# Effective electron mass, volume per atom, formation energy and density of crystals of space group P4mm

Calculations with r2SCAN, performed in VASP, provide the effective electron mass, volume per atom, formation energy and density of the 17 crystals of space group P4mm gathered in the following table.

| crystal | electron mass (mₑ) | volume per atom (Å³) | formation energy (eV/atom) | density (g/cm³) |
|---|---|---|---|---|
| CsTlICl | 0.391 | 46.73 | -1.526 | 4.439 |
| SnPbBr2F2 | 0.419 | 22.15 | -1.795 | 6.543 |
| Th2BrN2Cl | 0.713 | 20.61 | -2.395 | 8.156 |
| LaScCu2Te2O2 | 0.922 | 18.74 | -1.944 | 6.624 |
| BaZr2PbO6 | 0.537 | 14.71 | -3.183 | 7.034 |
| NaZr2BiO6 | 1.003 | 14.39 | -2.812 | 5.888 |
| BaTaNO2 | 0.513 | 14.29 | -2.647 | 8.467 |
| ZrSnPb2O6 | 0.357 | 14.19 | -2.186 | 8.431 |
| SrTiPb2O6 | 0.291 | 14.16 | -2.237 | 7.576 |
| MgZrO3 | 0.460 | 14.13 | -3.074 | 3.842 |
| SrTaNO2 | 0.510 | 13.54 | -2.664 | 7.713 |
| MoTeO6 | 0.358 | 13.51 | -1.487 | 4.910 |
| NaSn2BiO6 | 0.298 | 13.50 | -1.667 | 6.955 |
| Y3GaIn2N6 | 0.148 | 13.34 | -0.971 | 6.744 |
| Sr2HfTiO6 | 0.703 | 12.99 | -3.600 | 6.360 |
| Ca2TiSnO6 | 0.725 | 12.47 | -2.894 | 4.563 |
| Sc2AlInN4 | 0.308 | 11.12 | -1.335 | 5.372 |

At one end of the range stands BaTaNO2, with a density of 8.467 g/cm³, and at the other MgZrO3, with 3.842 g/cm³. There is no evident connection here between the density and the volume per atom. Density follows directly from two quantities: the mean atomic mass and the volume per atom. Dividing the first, in u, by the second, in Å³, and multiplying by 1.6605 yields g/cm³.

It should be kept in mind that such calculations say nothing about whether every one of these crystals can be synthesised. Some are known only on paper.